### Calculated outward shift of the neighbours, defect formation energy and maximum shift of a host atom of point defects in crystals that contain niobium

Below are the outward shift of the neighbours, defect formation energy and maximum shift of a host atom of 13 point defects in crystals that contain niobium. All values were calculated with PBE+D3(BJ) in GPAW 26.7.0.

```
crystal,crystal structure,defect,mean outward shift of neighbours (Å),defect formation energy (eV),max. shift of a host atom (Å)
HfNbS4,P-3m1,"Hf vacancy, cell of 23 atoms",-0.014,8.46,0.0
NbMo3S8,P-6m2,"Mo vacancy (site 1 of 2), cell of 35 atoms",0.059,6.90,0.1
Nb3Cl8,P-3m1,"Cl vacancy (site 4 of 4), cell of 43 atoms",0.037,4.21,0.1
NbW3S8,P-6m2,"S vacancy (site 2 of 4), cell of 35 atoms",-0.027,3.60,0.0
NbWSe3S,P3m1,"Se vacancy (site 1 of 3), cell of 23 atoms",-0.071,3.42,0.1
Ta3NbSe8,P-6m2,"Se vacancy (site 4 of 4), cell of 35 atoms",0.253,2.85,0.5
NbSeS,P-6m2,"S vacancy, cell of 23 atoms",0.154,2.84,0.4
Nb2Se3S,P3m1,"Se vacancy (site 3 of 3), cell of 23 atoms",0.157,2.39,0.4
NbS2,P6_3/mmc,"Nb vacancy, cell of 23 atoms",0.011,2.29,0.1
TaNbTe2S2,P-6m2,"Nb vacancy, cell of 23 atoms",-0.045,2.00,0.1
NbSbI4Cl4,Imm2,"Nb-on-I antisite (1-fold site), cell of 30 atoms",0.352,1.55,1.8
NbMoSe2S2,P-6m2,"Nb-on-Mo antisite, cell of 24 atoms",0.032,-0.33,0.0
NbWS4,P-6m2,"Nb-on-W antisite, cell of 24 atoms",0.028,-0.73,0.0
```

As a tendency, crystals with a larger maximum shift of a host atom also showed a larger outward shift of the neighbours. One exception was the Se vacancy in NbWSe3S: its maximum shift of a host atom was larger than that of the Nb-on-Mo antisite in NbMoSe2S2 (0.1 Å against 0.0 Å), yet its outward shift of the neighbours was smaller (−0.071 Å against 0.032 Å). The Nb vacancy in TaNbTe2S2 and the Nb-on-W antisite in NbWS4 likewise departed from the tendency. With 0.1 Å, the Nb vacancy in TaNbTe2S2 had a larger maximum shift of a host atom than the Nb-on-W antisite in NbWS4, which had 0.0 Å, but the outward shift of the neighbours of the Nb vacancy in TaNbTe2S2 (−0.045 Å) was smaller than that of the Nb-on-W antisite in NbWS4 (0.028 Å). Across the table, the 10 crystals that contain sulfur had a mean outward shift of the neighbours of 0.028 Å, and the others one of 0.214 Å. We considered neutral defects only, and their energies refer to the pure elements as the source and sink of atoms.